**Table: density of states near the Fermi level, Fermi velocity, maximum atomic spin moment and degree of spin polarisation near the Fermi level of crystals that contain manganese**

This table gives calculated values of the density of states near the Fermi level, Fermi velocity, maximum atomic spin moment and degree of spin polarisation near the Fermi level for 6 crystals that contain manganese. All calculations were carried out with revPBE in VASP 6.6.1. Structural relaxation was done beforehand, with PBEsol.

| crystal | structure | DOS within 0.2 eV of the Fermi level (states/eV per atom) | mean Fermi velocity (×10⁵ m/s) | max. spin moment of an atom (μB) | degree of spin polarisation (%) |
|---|---|---|---|---|---|
| MnInNiAu | F-43m | 0.6 | 5.9 | 3.738 | 29 |
| MnInNiPd | F-43m | 0.6 | 5.8 | 3.739 | 29 |
| MnInNiPt | F-43m | 0.6 | 5.5 | 3.706 | 29 |
| LaMnAu2 | P4/mmm | 0.6 | 4.5 | 3.922 | 22 |
| MnInNiIr | F-43m | 0.6 | 4.0 | 3.588 | 25 |
| MnCo3 | R-3m | 1.1 | 3.0 | 2.841 | 43 |

If the crystals are compared in pairs, the one with the higher density of states near the Fermi level usually has the lower Fermi velocity. The highest Fermi velocity here is that of MnInNiAu, 5.9 ×10⁵ m/s, and the lowest is found for MnCo3, 3.0 ×10⁵ m/s.